**Calculated net spin moment per atom and band gap for crystals of four elements**

I used GPAW with rSCAN to calculate the net spin moment per atom and band gap of the 8 crystals of four elements in this table. Before these calculations I had relaxed all crystal structures with r2SCAN. I did not calculate the mean atomic mass. It is fixed by the formula of each crystal. Calculations of this kind leave open whether all these crystals can be made. Some of them exist only on paper.

<table>
<tr><th>crystal</th><th>structure</th><th>net moment per atom (μB)</th><th>mean atomic mass (u)</th><th>band gap (eV)</th></tr>
<tr><td>TiFeBi2O6</td><td>Amm2</td><td>0.40</td><td>61.8</td><td>0.319</td></tr>
<tr><td>VCuBr2F</td><td>P2/m</td><td>0.60</td><td>58.7</td><td>0.658</td></tr>
<tr><td>BaSrMn2O6</td><td>P-6m2</td><td>0.60</td><td>43.1</td><td>1.151</td></tr>
<tr><td>MnCu2GeS4</td><td>Pmn2_1</td><td>0.62</td><td>47.9</td><td>0.746</td></tr>
<tr><td>MnCu2SiS4</td><td>Pmn2_1</td><td>0.62</td><td>42.3</td><td>1.213</td></tr>
<tr><td>Mn2SeSO8</td><td>Amm2</td><td>0.83</td><td>29.1</td><td>1.629</td></tr>
<tr><td>Li3Fe3NiO8</td><td>R-3m</td><td>1.00</td><td>25.0</td><td>0.375</td></tr>
<tr><td>Li3Fe3PdO8</td><td>R-3m</td><td>1.00</td><td>28.2</td><td>0.725</td></tr>
</table>

Sorting by mean atomic mass roughly reverses the order by net spin moment per atom, since higher mean atomic masses tend to come with smaller net spin moments per atom. One pair that does not fit is MnCu2GeS4 (mean atomic mass 47.9 u, net spin moment per atom 0.62 μB) and BaSrMn2O6 (mean atomic mass 43.1 u, net spin moment per atom 0.60 μB). The mean atomic mass of MnCu2GeS4 is higher, and still its net spin moment per atom is larger.